### Crystals of three elements compared by longitudinal speed of sound, Debye temperature, elastic constant C11 and mean nearest-neighbour distance

For 10 crystals of three elements, the table gives the longitudinal speed of sound, Debye temperature, elastic constant C11 and mean nearest-neighbour distance that PBEsol calculations in the unnamed code yield.

| crystal | structure | longitudinal speed of sound (km/s) | elastic Debye temperature (K) | C11 (GPa) | mean nearest-neighbour distance (Å) |
|---|---|---|---|---|---|
| InHO2 | Pa-3 | 6.4 | 537.0 | 275.85 | 1.457 |
| Mg2Sc6N | Fm-3m | 6.4 | 450.7 | 96.70 | 2.418 |
| ScInO3 | R-3 | 6.9 | 517.2 | 300.74 | 2.072 |
| CaNiCl3 | cubic perovskite | 4.8 | 259.7 | 105.87 | 2.494 |
| CsSnBr3 | cubic perovskite | 2.9 | 146.8 | 52.77 | 3.115 |
| CaRh2O6 | P-31m | 5.6 | 415.1 | 223.39 | 1.981 |
| Cs2SnI6 | Fm-3m | 1.9 | 99.0 | 15.30 | 3.141 |
| Nb3Co2Cu | P4/mmm | 5.5 | 341.6 | 303.95 | 2.645 |
| Ti2NbAl5 | P4/mmm | 7.4 | 576.5 | 193.96 | 2.763 |
| Cd2TeSe | R-3m | 3.6 | 213.5 | 92.99 | 2.875 |

In most cases, a crystal with a higher Debye temperature also shows a higher longitudinal speed of sound. The tendency does not hold for InHO2 and ScInO3. Although InHO2 has a higher Debye temperature (537.0 K against 517.2 K), its longitudinal speed of sound is lower than that of ScInO3 (6.4 km/s against 6.9 km/s). The 3 crystals that contain oxygen have a mean Debye temperature of 489.8 K, the others a mean of 298.3 K. The Debye temperature ranges from 99.0 K for Cs2SnI6 to 576.5 K for Ti2NbAl5.